This table gives calculated values of the maximum zone-centre phonon frequency without LO shift, Young's modulus, bulk modulus and minimum optical phonon frequency for 13 crystals that contain tungsten. The calculations were carried out with PET-OMat-S in UPET 0.3.1.

| crystal | max. phonon at Γ, no LO shift (cm⁻¹) | Young's modulus (GPa) | bulk modulus (GPa) | min. optical phonon at Γ (cm⁻¹) |
|---|---|---|---|---|
| HfTiNbWN4 (P2/m) | 589 | 300 | 293.38 | -197.2 |
| TaWS8 (P422) | 353 | 95 | 63.74 | -128.8 |
| W3Mo2N5 (P-6m2) | 530 | 348 | 352.19 | 50.3 |
| Ta2W3N5 (P-6m2) | 579 | 394 | 341.26 | 51.4 |
| W3Mo2N5 (Amm2) | 572 | 355 | 355.93 | 56.8 |
| Zr7WN8 (P-3m1) | 503 | 287 | 235.86 | 81.6 |
| TaCo4Ir2W (Amm2) | 266 | 365 | 267.85 | 90.8 |
| Ta2WN3 (P-6m2) | 588 | 492 | 343.82 | 104.5 |
| AlGaW6 (Pm-3) | 340 | 301 | 251.56 | 106.1 |
| Nb2W3Mo2 (C2/m) | 263 | 252 | 246.11 | 110.0 |
| Ru8W (I4/mmm) | 221 | 384 | 287.80 | 114.7 |
| FeW3 (Fm-3m) | 193 | 218 | 241.19 | 129.7 |
| TiCo6W (P4/mmm) | 267 | 310 | 209.93 | 134.9 |

Crystals with a higher maximum zone-centre phonon frequency without LO shift tend to have a lower minimum optical phonon frequency, although the relation is not strict. Not every pair follows this rule. With 588 cm⁻¹ against 353 cm⁻¹, Ta2WN3 has a higher maximum zone-centre phonon frequency without LO shift than TaWS8, but its minimum optical phonon frequency is higher: 104.5 cm⁻¹ compared with -128.8 cm⁻¹. Among the crystals in the table, TiCo6W has the highest minimum optical phonon frequency, at 134.9 cm⁻¹, and HfTiNbWN4 the lowest, at -197.2 cm⁻¹. By convention, the table gives imaginary phonon frequencies as negative values. When a structure has an imaginary frequency, it is not stable in that form.